**Worked example on crystals that contain silicon: mean nearest-neighbour distance, longitudinal speed of sound, bulk modulus and transverse speed of sound**

We calculated the mean nearest-neighbour distance, longitudinal speed of sound, bulk modulus and transverse speed of sound for 10 crystals that contain silicon with MACE-MPA-0 in MACE 0.3.16. The results are given in the table. Whether all of these crystals can actually be made was not settled by the calculations, and some of them exist only on paper.

| crystal | structure | mean nearest-neighbour distance (Å) | longitudinal speed of sound (km/s) | bulk modulus (GPa) | transverse speed of sound (km/s) |
|---|---|---|---|---|---|
| Ti2W3Si4 | C2/m | 2.589 | 5.64 | 216.2 | 2.67 |
| HfTiNb2Si4 | R3m | 2.558 | 5.71 | 122.3 | 3.17 |
| PtIrSi2 | Pmn2_1 | 2.426 | 5.18 | 213.1 | 2.68 |
| NiRuSi2 | Pmn2_1 | 2.361 | 6.84 | 190.4 | 3.78 |
| FeNi2Ir3Si3 | P3m1 | 2.350 | 4.81 | 201.7 | 1.88 |
| CoPtSi2 | Pmc2_1 | 2.302 | 5.60 | 187.1 | 2.98 |
| CdSiTeC | P3m1 | 2.122 | 3.60 | 50.8 | 1.54 |
| In4SiO8 | C2/m | 1.986 | 5.09 | 96.6 | 2.62 |
| Zn2SiSnO6 | R-3 | 1.946 | 5.91 | 158.3 | 2.41 |
| Ba2SiGeO6 | P2_1 | 1.878 | 4.36 | 51.1 | 2.40 |

As a rule, though not without exceptions, the crystals with the higher bulk modulus were also those with the larger mean nearest-neighbour distance. This did not hold for FeNi2Ir3Si3 and HfTiNb2Si4. Although the bulk modulus was higher for FeNi2Ir3Si3 (201.7 GPa) than for HfTiNb2Si4 (122.3 GPa), the mean nearest-neighbour distance of FeNi2Ir3Si3 (2.350 Å) was smaller than that of HfTiNb2Si4 (2.558 Å). Another departure appeared when Zn2SiSnO6 was compared with CdSiTeC. Although Zn2SiSnO6 had a higher bulk modulus (158.3 GPa versus 50.8 GPa), the mean nearest-neighbour distance we obtained for it, 1.946 Å, was smaller than that of CdSiTeC, which was 2.122 Å. In this set, the mean nearest-neighbour distance ranged from 1.878 Å for Ba2SiGeO6 to 2.589 Å for Ti2W3Si4.